The table we put together listed the mean nearest-neighbour distance, work function and net spin moment per atom of 9 films with (11-20) faces, all calculated with PBEsol in the unnamed plane-wave code.

```
crystal,crystal structure,film,mean nearest-neighbour distance (Å),work function (eV),net moment per atom (μB)
VFe2N3(11-20),P3m1,6.0 Å,1.777,4.85,0.1
Ba3Ni3Br4F14(11-20),–,"11 Å, Br at the surface",2.017,4.80,0.2
Co3Ru4(11-20),R-3m,6.5 Å,2.449,4.59,0.6
CoCu2Ag(11-20),P-6m2,6.5 Å,2.443,4.48,0.4
CoCuAg(11-20),P3m1,5.3 Å,2.410,4.41,0.6
InCo3Ni3Pd2(11-20),–,"8 Å, In at the surface",2.400,4.31,0.8
CrTe(11-20),NiAs type,4.0 Å,2.665,4.17,1.7
NaCrSe2(11-20),R-3m,7.4 Å,2.545,4.10,0.8
Ti2Al3Co3(11-20),R3m,6.9 Å,2.461,3.91,0.5
```

The largest work function in the table belonged to VFe2N3(11-20) (4.85 eV), and the smallest work function belonged to Ti2Al3Co3(11-20) (3.91 eV). On the whole, mean nearest-neighbour distance and work function pulled in opposite directions here. Where the mean nearest-neighbour distance was larger, the work function was mostly smaller. One exception was Co3Ru4(11-20) against InCo3Ni3Pd2(11-20). Co3Ru4(11-20) had the larger mean nearest-neighbour distance (2.449 Å against 2.400 Å), yet its work function was larger, 4.59 eV against 4.31 eV. CrTe(11-20) and Ti2Al3Co3(11-20) broke the pattern too: CrTe(11-20) had the larger mean nearest-neighbour distance, 2.665 Å against 2.461 Å, yet its work function was larger, 4.17 eV against 3.91 eV.